In the following table you will find 12 crystals of four elements together with their minimum direct gap and effective hole mass. All of these numbers were calculated with PBEsol in VASP 6.6.1.

```
crystal	structure	minimum direct gap (eV)	hole mass (mₑ)
MgHfB2O6	R-3	5.07	2.1
YScAl4N6	Cm	2.69	1.5
CsYBr2Cl2	R3m	4.05	1.4
Sr3ZrHfO7	I4mm	3.44	1.4
Ca3Nb4Pb3S16	C2/m	1.48	1.1
BaZrSn2O7	Imma	2.32	1.0
AlInB2N4	P3m1	0.88	0.9
K2SI3Br3	R3m	0.89	0.8
AlGa4BN6	Cm	2.49	0.6
Mg3Cd2Te2Se3	R3m	0.52	0.3
AlGa4BP6	Cm	0.52	0.3
Al8Sb3AsP4	R3m	0.49	0.2
```

Of all the crystals here, MgHfB2O6 has the largest effective hole mass (2.1 mₑ), while Al8Sb3AsP4 has the smallest (0.2 mₑ). Crystals with a larger effective hole mass mostly have a larger minimum direct gap as well. Ca3Nb4Pb3S16 and AlGa4BN6 go against this: with 1.1 mₑ against 0.6 mₑ, Ca3Nb4Pb3S16 has the larger effective hole mass, while its minimum direct gap (1.48 eV) is smaller than that of AlGa4BN6 (2.49 eV). The mean effective hole mass is 1.5 mₑ for the 3 crystals that contain oxygen and 0.8 mₑ for all other crystals here.